**Calculated distance to the site's neighbours and substitution energy of point defects in crystals that contain silicon**

This section reports calculated distance to the site's neighbours and substitution energy for 8 point defects in crystals that contain silicon. All values were obtained with r2SCAN as implemented in the unnamed plane-wave code.

| crystal | crystal structure | defect | mean distance to neighbours (Å) | substitution energy (eV) |
|---|---|---|---|---|
| CeCo2Si2 | I4/mmm | Ba-doped, cell of 25 atoms | 3.166 | 2.77 |
| LaRhSi3 | I4mm | Sb-doped, cell of 25 atoms | 2.775 | 0.47 |
| MoSiGe | I4mm | Ga-doped, cell of 27 atoms | 2.692 | 0.38 |
| CoSi | P2_13 | Sb-doped, cell of 32 atoms | 2.657 | 6.89 |
| WSi2 | P6_222 | P-doped, cell of 27 atoms | 2.618 | 1.28 |
| CoNi3Si4 | R3 | Ge-doped, cell of 32 atoms | 2.580 | 0.87 |
| SiGe6Sn | P3m1 | Ga-doped, cell of 32 atoms | 2.447 | -0.43 |
| Si3Ge | P2/m | B-doped, cell of 32 atoms | 2.097 | 0.89 |

No clear relation between the distance to the site's neighbours and the substitution energy can be seen in this table. The defects considered are neutral. Their energies are given relative to the pure elements, with which atoms are exchanged.